Log entry: minimum direct gap, volume per atom and density of crystals that contain hafnium

Here are minimum direct gap, volume per atom and density for 10 crystals that contain hafnium. All values come from rVV10 calculations run in VASP.

<table>
<tr><th>crystal</th><th>structure</th><th>minimum direct gap (eV)</th><th>volume per atom (Å³)</th><th>density (g/cm³)</th></tr>
<tr><td>HfO2</td><td>Pca2_1</td><td>4.517</td><td>11.412</td><td>10.209</td></tr>
<tr><td>HfO2</td><td>P4_2/nmc</td><td>4.615</td><td>11.375</td><td>10.243</td></tr>
<tr><td>ZrHfO4</td><td>Pc</td><td>4.166</td><td>11.586</td><td>7.971</td></tr>
<tr><td>HfSe2</td><td>R-3m</td><td>1.393</td><td>26.481</td><td>7.032</td></tr>
<tr><td>HfO2</td><td>Pa-3</td><td>4.259</td><td>11.724</td><td>9.938</td></tr>
<tr><td>HfSe2</td><td>CdI2 type</td><td>1.365</td><td>25.863</td><td>7.200</td></tr>
<tr><td>HfAl2PbO6</td><td>I-42m</td><td>3.263</td><td>10.689</td><td>8.322</td></tr>
<tr><td>HfTiS6</td><td>Pm</td><td>0.669</td><td>20.075</td><td>4.329</td></tr>
<tr><td>HfZnGe2O5</td><td>P3m1</td><td>0.212</td><td>15.130</td><td>5.721</td></tr>
<tr><td>HfCl4</td><td>P2/c</td><td>3.803</td><td>26.692</td><td>3.985</td></tr>
</table>

HfCl4 comes out with the largest volume per atom, 26.692 Å³. The smallest volume per atom belongs to HfAl2PbO6, at 10.689 Å³. On the whole, crystals with a higher density have a smaller volume per atom, though not every pair follows this. Not every pair follows it. For HfO2 (Pca2_1) the density is 10.209 g/cm³ and for HfAl2PbO6 it is 8.322 g/cm³, but the volume per atom of HfO2 (Pca2_1) (11.412 Å³) is larger than that of HfAl2PbO6 (10.689 Å³). Why is HfO2 (Pca2_1) denser than HfAl2PbO6 when its volume per atom is larger? Its atoms weigh more on average, 70.2 u against 53.6 u, and density is simply mean atomic mass divided by volume per atom. HfSe2 (R-3m) also goes against the trend when compared with HfTiS6. It has the higher density, 7.032 g/cm³ to 4.329 g/cm³, and still its volume per atom of 26.481 Å³ is larger than the 20.075 Å³ found for HfTiS6. The higher density of HfSe2 (R-3m) comes from heavier atoms: 112.1 u on average for HfSe2 (R-3m), 52.3 u for HfTiS6. That outweighs its larger volume per atom, since density is mean atomic mass over volume per atom. On average, the volume per atom is 11.986 Å³ for the 6 crystals that contain oxygen and 24.778 Å³ for the others.